## Crystals of space group P3m1 that contain antimony: calculated formation energy, mean nearest-neighbour distance, density and Fermi velocity

All values of formation energy, mean nearest-neighbour distance, density and Fermi velocity in the table refer to 7 crystals of space group P3m1 that contain antimony and were computed with VASP at the PBEsol level.

\begin{tabular}{lrrrr}
\hline
crystal & formation energy (eV/atom) & mean nearest-neighbour distance (Å) & density (g/cm³) & mean Fermi velocity (×10⁵ m/s) \\
\hline
PdPtSnSb & -0.5264 & 2.7352 & 11.200 & 7.19 \\
PdPtPbSb & -0.3506 & 2.7372 & 12.486 & 7.63 \\
PdPtSbP & -0.3138 & 2.5795 & 10.445 & 5.99 \\
EuSnSb2 & -0.1245 & 2.8648 & 5.255 & 1.28 \\
CoNiSbI & -0.0023 & 2.5621 & 8.629 & 3.01 \\
FeNiSbCl & 0.0901 & 2.4421 & 6.769 & 1.79 \\
ScBSb2 & 0.1836 & 2.4009 & 5.525 & 2.35 \\
\hline
\end{tabular}

The density is highest for PdPtPbSb (12.486 g/cm³) and lowest for EuSnSb2 (5.255 g/cm³). A higher Fermi velocity is mostly found in crystals whose density is also higher. For FeNiSbCl and ScBSb2 the tendency does not hold. With 6.769 g/cm³, the density of FeNiSbCl is higher than the 5.525 g/cm³ of ScBSb2, yet its Fermi velocity, 1.79 ×10⁵ m/s, is lower than 2.35 ×10⁵ m/s.